Density, formation energy and volume per atom of crystals of space group Cm that contain arsenic

For 15 crystals of space group Cm that contain arsenic, the table gives the density, formation energy and volume per atom that r2SCAN calculations in the unnamed plane-wave code yield.

```
crystal,density (g/cm³),formation energy (eV/atom),volume per atom (Å³)
B4AsP3,3.61,-0.3647,12.15
Al3Ga2InAsP5,3.61,-0.5708,21.66
Al3Ga2InAs2P4,3.82,-0.5618,22.06
AlGa3AsP3,4.01,-0.5560,20.91
Al7Sb4As3,4.04,-0.3963,26.47
GaAlAs2,4.48,-0.5426,22.82
Al5In2Sb6As,4.64,-0.2870,29.88
Ga3In4AsP6,4.66,-0.4147,23.64
AlGa4InAs6,5.09,-0.4665,23.66
AlIn2SbAs2,5.13,-0.3740,28.48
AlIn5As6,5.29,-0.4210,27.47
AlGa2InAs2N2,5.46,-0.3335,17.45
In5AsP2N2,5.68,-0.1466,21.59
AlInTlAs3,5.84,-0.3118,27.05
Ga2SnPbAs2P2,6.41,-0.0535,21.94
```

The formation energy ranges from -0.5708 eV/atom for Al3Ga2InAsP5 to -0.0535 eV/atom for Ga2SnPbAs2P2. Crystals with a higher density mostly have a higher formation energy as well. The tendency does not hold for AlGa4InAs6 and B4AsP3. Although AlGa4InAs6 has a higher density (5.09 g/cm³ against 3.61 g/cm³), its formation energy is lower than that of B4AsP3 (-0.4665 eV/atom against -0.3647 eV/atom). The comparison of AlIn5As6 with Al5In2Sb6As shows the same kind of departure. With 5.29 g/cm³ against 4.64 g/cm³, AlIn5As6 has the higher density, but its formation energy of -0.4210 eV/atom is lower than that of Al5In2Sb6As, which is -0.2870 eV/atom. If we average over the 11 crystals that contain aluminium, we obtain a formation energy of -0.4383 eV/atom. The remaining crystals give -0.2449 eV/atom.